### Films with (001) faces that contain oxygen, surface energy and electron affinity

For each of 14 films with (001) faces that contain oxygen, the table gives surface energy and electron affinity. These are PBEsol results obtained with Quantum ESPRESSO 7.5.

| crystal | crystal structure | film | surface energy (J/m²) | electron affinity (eV) |
|---|---|---|---|---|
| HfTiO4(001) | P2_1 | 10.2 Å | 2.76 | 1.75 |
| SnO2(001) | Pbcn | 7.9 Å | 1.56 | 6.57 |
| GeO2(001) | P4_12_12 | 10.8 Å | 1.54 | 5.92 |
| Sc2SnO5(001) | Cmcm | 5.2 Å | 1.49 | 1.91 |
| HfNb2O6(001) | P4_2/mnm | 4.5 Å | 1.48 | 3.08 |
| TiO2(001) | Pbcn | 7.3 Å | 1.33 | 4.48 |
| ZnWO4(001) | P2/c | 7.4 Å | 1.15 | 5.53 |
| Hf3TiO8(001) | Immm | 10.1 Å | 1.10 | 5.32 |
| ZrTiO4(001) | I4_1/a | 5.2 Å | 1.01 | 4.16 |
| MgO(001) | rock salt | 10.5 Å | 1.01 | 1.61 |
| NbAlO4(001) | C2/m | 6.2 Å | 0.82 | 3.15 |
| CaO(001) | rock salt | 7.2 Å | 0.74 | 1.16 |
| AgAsO2(001) | C2 | 18.9 Å | 0.33 | 2.94 |
| AgReO4(001) | I4_1/a | 11.3 Å | 0.23 | 5.13 |

Surface energy: maximum 2.76 J/m² (HfTiO4(001)), minimum 0.23 J/m² (AgReO4(001)). The data show no clear dependence of electron affinity on surface energy. The mean surface energy is 1.78 J/m² among the 3 crystals that contain hafnium and 1.02 J/m² among the others.